Listed here are 6 crystals of space group Pm-3m with their formation energy, volume per atom and density. These are calculated values, obtained with r2SCAN-L in VASP, not measurements.

```json
[
  {"crystal": "TaNb3C4", "formation energy (eV/atom)": -0.663, "volume per atom (Å³)": 11.3, "density (g/cm³)": 9.349},
  {"crystal": "Al4Te3S", "formation energy (eV/atom)": -0.231, "volume per atom (Å³)": 23.1, "density (g/cm³)": 4.690},
  {"crystal": "Hf3TaC4", "formation energy (eV/atom)": -1.035, "volume per atom (Å³)": 12.1, "density (g/cm³)": 13.119},
  {"crystal": "Zr3TaC4", "formation energy (eV/atom)": -0.950, "volume per atom (Å³)": 12.5, "density (g/cm³)": 8.341},
  {"crystal": "Mg3CuO4", "formation energy (eV/atom)": -2.351, "volume per atom (Å³)": 9.2, "density (g/cm³)": 4.498},
  {"crystal": "Ti3TaC4", "formation energy (eV/atom)": -0.981, "volume per atom (Å³)": 10.4, "density (g/cm³)": 7.401}
]
```

Among these crystals the formation energy is highest for Al4Te3S and lowest for Mg3CuO4, with values of -0.231 eV/atom and -2.351 eV/atom. The formation energy and the volume per atom tend to go together here. Where the formation energy is higher, the volume per atom is mostly larger as well. One exception is TaNb3C4. Its formation energy is higher than that of Hf3TaC4 (-0.663 eV/atom against -1.035 eV/atom), yet its volume per atom is smaller (11.3 Å³ against 12.1 Å³). The series Ti3TaC4 -0.981 eV/atom, Zr3TaC4 -0.950 eV/atom, Hf3TaC4 -1.035 eV/atom replaces one element by the next member of its group at each step. The formation energy does not move the same way throughout.